**Tabulated electron affinity, ionisation energy and minimum direct gap for films with (10-10) faces**

The table that follows gives calculated values of electron affinity, ionisation energy and minimum direct gap for 17 films with (10-10) faces. All calculations were run in GPAW with LDA. Geometries were taken from an earlier relaxation with r2SCAN.

```
crystal           crystal structure              film  electron affinity (eV)  ionisation energy (eV)  minimum direct gap (eV)
SiC(10-10)                 wurtzite  13.3 Å, H-capped                     2.6                     5.1                     2.87
Al2GaB3N6(10-10)               P31m            12.8 Å                     2.7                     5.3                     2.58
Al5GaN6(10-10)                 P31m            14.1 Å                     3.1                     6.1                     3.01
SiO2(10-10)                     R32             4.6 Å                     3.1                     7.1                     4.03
ZrHfC2(10-10)                  R-3m             3.8 Å                     3.6                     3.9                     0.41
MgZnO2(10-10)                  R-3m             5.2 Å                     3.7                     4.3                     0.60
Ge(10-10)                  P6_3/mmc  13.9 Å, H-capped                     3.7                     4.2                     0.52
KSnAs(10-10)                 P6_3mc             3.6 Å                     3.7                     4.4                     0.90
ScAl2GaO6(10-10)              P-3m1            10.9 Å                     3.9                     6.3                     2.43
AlP(10-10)                 wurtzite            10.0 Å                     4.0                     5.7                     1.93
ZnS(10-10)                 wurtzite            13.1 Å                     4.1                     6.2                     2.10
GeSn(10-10)                wurtzite  11.2 Å, H-capped                     4.2                     4.5                     0.28
CdPbSeS(10-10)               P6_3mc            10.7 Å                     4.2                     5.6                     1.36
ZnSe(10-10)                wurtzite            10.5 Å                     4.3                     5.9                     1.56
BP(10-10)                  wurtzite            16.5 Å                     4.7                     5.1                     1.33
HgSe(10-10)                  P3_121            13.5 Å                     5.0                     6.0                     1.06
InN(10-10)                 wurtzite            12.2 Å                     5.3                     5.5                     0.20
```

Where the ionisation energy is higher, the minimum direct gap is usually larger too. The tendency is not without exceptions. Thus HgSe(10-10) has a higher ionisation energy than SiC(10-10) (6.0 eV against 5.1 eV), yet its minimum direct gap is smaller: 1.06 eV compared with 2.87 eV. In the case of InN(10-10) and KSnAs(10-10), the trend fails as well. With 5.5 eV, the ionisation energy of InN(10-10) is higher than that of KSnAs(10-10) (4.4 eV), whereas the minimum direct gap of InN(10-10), at 0.20 eV, is smaller than the 0.90 eV of KSnAs(10-10). Of the crystals listed, SiO2(10-10) has the largest minimum direct gap, at 4.03 eV, and InN(10-10) the smallest, at 0.20 eV.